# The minimum optical phonon frequency, mean nearest-neighbour distance, maximum zone-centre phonon frequency without LO shift and density of crystals that contain carbon

Here I collect 8 crystals that contain carbon together with their minimum optical phonon frequency, mean nearest-neighbour distance, maximum zone-centre phonon frequency without LO shift and density. All values come from my own PET-OMAD-S calculations in UPET.

```
crystal,min. optical phonon at Γ (cm⁻¹),mean nearest-neighbour distance (Å),"max. phonon at Γ, no LO shift (cm⁻¹)",density (g/cm³)
SiC (P-3m1),154,1.8129,971,3.1
VWCN (R3m),209,2.0634,753,11.4
HfNb2C3 (C2/m),116,2.2309,675,9.7
TaVC2 (P-6m2),181,2.1156,730,10.8
TaWC2 (P4/mmm),-96,2.1952,614,15.2
Ti2Ta2CN (P3m1),53,2.1207,658,10.4
AlC (P6_3/mmc),133,2.0012,659,2.8
Si2Ge2PbC (P3m1),23,2.2740,802,6.4
```

If I compare two crystals from the table, the one with the higher minimum optical phonon frequency more often than not has the smaller mean nearest-neighbour distance. Not every pair fits. For VWCN and SiC the minimum optical phonon frequency is 209 cm⁻¹ and 154 cm⁻¹, the mean nearest-neighbour distance 2.0634 Å and 1.8129 Å, so VWCN has the larger mean nearest-neighbour distance in spite of its higher minimum optical phonon frequency. If we sort the table by mean nearest-neighbour distance, SiC comes at one end with 1.8129 Å and Si2Ge2PbC at the other with 2.2740 Å. In this table I list imaginary phonon frequencies as negative numbers. A negative entry therefore tells us that the structure is not stable in this form.